### Mean nearest-neighbour distance, density and formation energy in a set of crystals of three elements

The table below gives the mean nearest-neighbour distance, density and formation energy of 9 crystals of three elements, calculated with MACE-MPA-0 in MACE 0.3.16.

```
crystal   structure  mean nearest-neighbour distance (Å)  density (g/cm³)  formation energy (eV/atom)
VMoB4          Pmmm                               1.9312             6.35                      -0.523
VRuN          I-4m2                               1.9715             8.49                      -0.314
YTaO4          C2/m                               1.9888             5.90                      -3.374
Zn4SnO5         R3m                               2.0331             5.66                      -1.440
EuNb2O6      P4/mmm                               2.0735             5.61                      -2.926
CoW2B2         Immm                               2.1018            14.30                      -0.478
Sc3Ga2N5       C2/m                               2.1779             5.31                      -1.158
SrCaO2       P4/mmm                               2.5152             4.16                      -2.927
Hf4SeS7         R3m                               2.5616             5.94                      -1.542
```

The highest density in the table belongs to CoW2B2 (14.30 g/cm³). The lowest density belongs to SrCaO2 (4.16 g/cm³). On balance, a higher density goes with a higher formation energy in this set. One departure from the trend involves YTaO4 and Sc3Ga2N5. The density is 5.90 g/cm³ for YTaO4 and 5.31 g/cm³ for Sc3Ga2N5, whereas the formation energy is -3.374 eV/atom and -1.158 eV/atom respectively, so the formation energy of YTaO4 is lower despite its higher density.